### Computed net spin moment per atom and formation energy for crystals of four elements

For 12 crystals of four elements, the table reports the net spin moment per atom and formation energy as calculated with PBE+U in VASP. The mean atomic mass does not come from the calculations. It follows from the formula.

| crystal | net moment per atom (μB) | formation energy (eV/atom) | mean atomic mass (u) |
|---|---|---|---|
| Ba2GdZnHg10 (Immm) | 0.00 | −0.28 | 178.80 |
| La2VZnO6 (R-3) | 0.10 | −3.08 | 49.01 |
| EuZr3O4F6 (Fm-3m) | 0.50 | −4.04 | 43.12 |
| Fe2HgP2O8 (Fddd) | 0.00 | −2.07 | 38.63 |
| Ca2Ni2CuO5 (Cmmm) | 0.00 | −1.85 | 34.11 |
| V3NiCu2O8 (C2/m) | 0.07 | −1.87 | 33.33 |
| CaCr2GeO6 (Cc) | 0.60 | −2.44 | 31.27 |
| MgMn3Cr4O12 (Im-3) | 1.15 | −2.18 | 29.45 |
| Ca3ScCoO6 (R-3c) | 0.00 | −3.05 | 29.10 |
| Li6Fe5SbO12 (C2) | 0.21 | −1.96 | 26.44 |
| Li4CrNi3O8 (R-3m) | 0.38 | −1.75 | 23.99 |
| Li6NiOF6 (I4/mmm) | 0.00 | −2.89 | 16.45 |

Knowing the net spin moment per atom of a crystal here says little about its formation energy. The mean net spin moment per atom is 0.71 μB for the 3 crystals that contain chromium and 0.10 μB for all other entries.